Below are 12 crystals with the zinc-blende structure with their lattice parameter a and minimum direct gap, calculated with revTPSS using VASP. The mean atomic mass is set by the formula alone, not by the calculations.

| crystal | mean atomic mass (u) | a (Å) | minimum direct gap (eV) |
|---|---|---|---|
| HfC | 95 | 5.0137 | 0.22 |
| TiC | 30 | 4.7199 | 0.41 |
| SnC | 65 | 5.0630 | 0.54 |
| ZnO | 41 | 4.5720 | 0.57 |
| GaN | 42 | 4.5156 | 1.53 |
| ZnTe | 96 | 6.0737 | 1.53 |
| MgSe | 52 | 5.9673 | 2.87 |
| BAs | 43 | 4.7855 | 3.32 |
| BeTe | 68 | 5.6467 | 3.84 |
| SiC | 20 | 4.3567 | 4.39 |
| BeSe | 44 | 5.1659 | 4.58 |
| BN | 12 | 3.6193 | 9.20 |

Crystals with a higher mean atomic mass tend to have a larger lattice parameter a as well. Compare HfC and MgSe. The mean atomic mass is 95 u for HfC and 52 u for MgSe, so HfC has the higher mean atomic mass. Still, its lattice parameter a of 5.0137 Å is smaller than the 5.9673 Å of MgSe. Compare HfC and ZnTe. Their mean atomic mass is nearly equal, 95 u and 96 u, while their lattice parameter a clearly differs, 5.0137 Å and 6.0737 Å. By lattice parameter a, ZnTe comes out on top with 6.0737 Å and BN at the bottom with 3.6193 Å.